### Calculated mean nearest-neighbour distance and density of crystals of space group P6_3/mmc

The table lists mean nearest-neighbour distance and density for 9 crystals of space group P6_3/mmc. All values were calculated with MS-B86bl in VASP 6.6.1.

| crystal | mean nearest-neighbour distance (Å) | density (g/cm³) |
|---|---|---|
| SrAuAs | 2.8518 | 7.89 |
| ZrP | 2.6209 | 5.43 |
| HfP | 2.5829 | 9.74 |
| Cu | 2.5217 | 9.22 |
| Al3Pt | 2.5166 | 7.18 |
| Al3Rh | 2.5079 | 4.96 |
| Al3Co | 2.4245 | 4.15 |
| TiN | 2.0304 | 4.55 |
| YCuO2 | 1.9477 | 4.89 |

Where the mean nearest-neighbour distance is larger, the density is usually higher as well. Against this trend, the density of SrAuAs (7.89 g/cm³) is lower than that of HfP (9.74 g/cm³), even though the mean nearest-neighbour distance of SrAuAs (2.8518 Å) is larger than that of HfP (2.5829 Å). At 9.74 g/cm³, the density of HfP is the highest in the table. The lowest is that of Al3Co, at 4.15 g/cm³.